Below are 7 point defects in crystals that contain selenium. For each, the table gives density of states near the Fermi level and distance to the site's neighbours, calculated with PBE+D3(BJ) in VASP 6.6.1.

```
crystal     crystal structure                      defect  DOS within 0.4 eV of the Fermi level (states/eV per atom)  mean distance to neighbours (Å)
HfMoSe4                 P-3m1                    4.17% Sb                                                        0.3                             3.06
Zr2Te3Se                 P3m1                    12.5% Nb                                                        0.5                             2.82
TiPtSnSe6                P3m1  As-doped, cell of 36 atoms                                                        0.4                             2.67
TiPt2Se4S2               P3m1                    6.25% As                                                        0.4                             2.50
AuSe                     C2/m   P-doped, cell of 36 atoms                                                        0.2                             2.40
Sc3Se3N                 P-62m                     16.7% C                                                        0.1                             2.02
HfTiSe2S2                  Pm   N-doped, cell of 24 atoms                                                        0.2                             1.99
```

Compare the two ends. Zr2Te3Se with 12.5% Nb shows the highest density of states near the Fermi level, 0.5 states/eV per atom. Sc3Se3N with 16.7% C shows the lowest density of states near the Fermi level, 0.1 states/eV per atom. In most cases, the distance to the site's neighbours is larger when the density of states near the Fermi level is higher. This is a tendency, not a law. Not every crystal fits. As-doped TiPtSnSe6 has a higher density of states near the Fermi level than HfMoSe4 with 4.17% Sb (0.4 states/eV per atom against 0.3 states/eV per atom), but a smaller distance to the site's neighbours (2.67 Å against 3.06 Å).